Below are isotopically pure lattice thermal conductivity at 300 K, bulk modulus and volume per atom of 7 crystals of space group R-3m. None of the values is measured. They were computed in UPET with PET-MAD-S 1.6.

| crystal | lattice thermal conductivity at 300 K, single isotopes (W/(m K)) | bulk modulus (GPa) | volume per atom (Å³) |
|---|---|---|---|
| GaAlN2 | 12 | 254.57 | 8.78 |
| Si3Ge3N8 | 50 | 280.22 | 9.03 |
| ZnGeN2 | 6 | 218.30 | 9.49 |
| ScGaN2 | 5 | 227.89 | 10.34 |
| InCuO2 | 19 | 134.19 | 13.65 |
| SiGe | 67 | 78.43 | 21.39 |
| Sr2PBr | 2 | 32.86 | 31.83 |

The highest bulk modulus belongs to Si3Ge3N8, at 280.22 GPa. The lowest belongs to Sr2PBr, at 32.86 GPa. The volume per atom and the bulk modulus tend to move in opposite directions. Crystals with a larger volume per atom mostly have a lower bulk modulus.

Si3Ge3N8 and GaAlN2 form an exception. Si3Ge3N8 has a larger volume per atom (9.03 Å³ against 8.78 Å³). Its bulk modulus is higher all the same (280.22 GPa against 254.57 GPa). Of the crystals listed, 4 contain nitrogen. On average, their bulk modulus is 245.25 GPa. For the others it is 81.83 GPa.